## Surface energy, mean nearest-neighbour distance and work function computed for films with (0001) faces

This table contains calculated values of the surface energy, mean nearest-neighbour distance and work function for 8 films with (0001) faces. The calculations were made with r2SCAN in VASP.

\begin{tabular}{lrrrrr}
\hline
crystal & crystal structure & film & surface energy (J/m²) & mean nearest-neighbour distance (Å) & work function (eV) \\
\hline
AgAu2(0001) & CdI2 type & 21.1 Å & 0.7 & 2.8926 & 5.0 \\
B(0001) & R-3m & 12.5 Å & 3.7 & 1.7163 & 4.8 \\
Ti(0001) & hcp & 16.2 Å & 2.2 & 2.7899 & 4.5 \\
ZnAg3(0001) & P6\_3/mmc & 6.9 Å & 0.9 & 2.8378 & 4.4 \\
Ti3Sn(0001) & P6\_3/mmc & 9.4 Å & 1.7 & 2.8126 & 4.3 \\
Bi(0001) & R-3m & 7.8 Å & 0.2 & 3.0741 & 4.2 \\
NbSi2(0001) & P6\_422 & 8.8 Å & 2.4 & 2.5678 & 4.0 \\
BaSn3(0001) & P6\_3/mmc & 5.4 Å & 0.4 & 3.1916 & 2.9 \\
\hline
\end{tabular}

B(0001) has the highest surface energy of the table, 3.7 J/m², and Bi(0001) the lowest, 0.2 J/m². Crystals with a higher surface energy tend to have a smaller mean nearest-neighbour distance. BaSn3(0001) does not follow this tendency. Compared with Bi(0001), it has the higher surface energy (0.4 J/m² against 0.2 J/m²), but the larger mean nearest-neighbour distance (3.1916 Å against 3.0741 Å).